I ran PBEsol calculations in Quantum ESPRESSO on 9 point defects in crystals that contain sulfur, and the table below collects their change in volume per atom and distance to the site's neighbours.

| crystal | crystal structure | defect | change in volume (%) | mean distance to neighbours (Å) |
|---|---|---|---|---|
| ReTeS | F-43m | 25% As | 0.3 | 2.4838 |
| Cr2CdS4 | spinel | 12.5% Co | -1.5 | 2.2760 |
| ZnIn2S4 | I-4 | 10% Sn | 0.9 | 2.5575 |
| ZnHgSeS | P3m1 | I-doped, cell of 36 atoms | 2.6 | 2.8270 |
| Al2CdS4 | spinel | 12.5% As | 2.4 | 2.5113 |
| CdS | zinc blende | Cl-doped, cell of 32 atoms | 1.8 | 2.7564 |
| Cu2ZnSnS4 | I-4 | Be-doped, cell of 32 atoms | -1.9 | 2.1387 |
| Zr2CS | P6_3/mmc | 12.5% Cl | 0.3 | 2.7096 |
| Cd3Se2S | P3m1 | Sb-doped, cell of 36 atoms | 1.4 | 2.8089 |

For change in volume per atom, the range runs from -1.9 % for Be-doped Cu2ZnSnS4 up to 2.6 % for I-doped ZnHgSeS. As a rule, the change in volume per atom is larger where the distance to the site's neighbours is larger, with some exceptions. I note an exception in Zr2CS with 12.5% Cl and Al2CdS4 with 12.5% As. The distance to the site's neighbours is 2.7096 Å for Zr2CS with 12.5% Cl and 2.5113 Å for Al2CdS4 with 12.5% As, and the change in volume per atom is 0.3 % and 2.4 %, so the change in volume per atom of Zr2CS with 12.5% Cl is smaller. ReTeS with 25% As and Al2CdS4 with 12.5% As have nearly the same distance to the site's neighbours (2.4838 Å and 2.5113 Å), but clearly different changes in volume per atom: 0.3 % and 2.4 %.